### Table of band gaps for crystals that contain niobium

This page collects the band gaps of 9 crystals that contain niobium, as calculated with HSE06+D3(BJ) in the unnamed plane-wave code. The crystal structures were relaxed beforehand with PBEsol. The mean atomic mass is not a calculated result. It follows directly from the chemical formula.

```json
[
  {"crystal": "NbTeS", "structure": "F-43m", "band gap (eV)": 0.00, "mean atomic mass (u)": 84.2},
  {"crystal": "LaNbO4", "structure": "P-4m2", "band gap (eV)": 2.82, "mean atomic mass (u)": 49.3},
  {"crystal": "KNbO3", "structure": "cubic perovskite", "band gap (eV)": 2.84, "mean atomic mass (u)": 36.0},
  {"crystal": "TaNbO5", "structure": "Pm", "band gap (eV)": 3.15, "mean atomic mass (u)": 50.6},
  {"crystal": "YNbO4", "structure": "P-4m2", "band gap (eV)": 3.16, "mean atomic mass (u)": 41.0},
  {"crystal": "ScNbO4", "structure": "P-4m2", "band gap (eV)": 3.33, "mean atomic mass (u)": 33.6},
  {"crystal": "LiNbO3", "structure": "R-3c", "band gap (eV)": 3.96, "mean atomic mass (u)": 29.6},
  {"crystal": "LiNbO3", "structure": "R3c", "band gap (eV)": 4.99, "mean atomic mass (u)": 29.6},
  {"crystal": "KNbO3", "structure": "C2/m", "band gap (eV)": 5.01, "mean atomic mass (u)": 36.0}
]
```

Of all the entries, KNbO3 (C2/m) comes out with the largest band gap (5.01 eV) and NbTeS with the smallest band gap (0.00 eV). A higher mean atomic mass tends to go with a smaller band gap, although not in every case. One exception is KNbO3 (C2/m) against LiNbO3 (R-3c): KNbO3 (C2/m) has the higher mean atomic mass (36.0 u against 29.6 u), yet its band gap is larger, at 5.01 eV compared with 3.96 eV. The series ScNbO4 3.33 eV, YNbO4 3.16 eV, LaNbO4 2.82 eV changes a single element down a group, and the band gap falls with each step.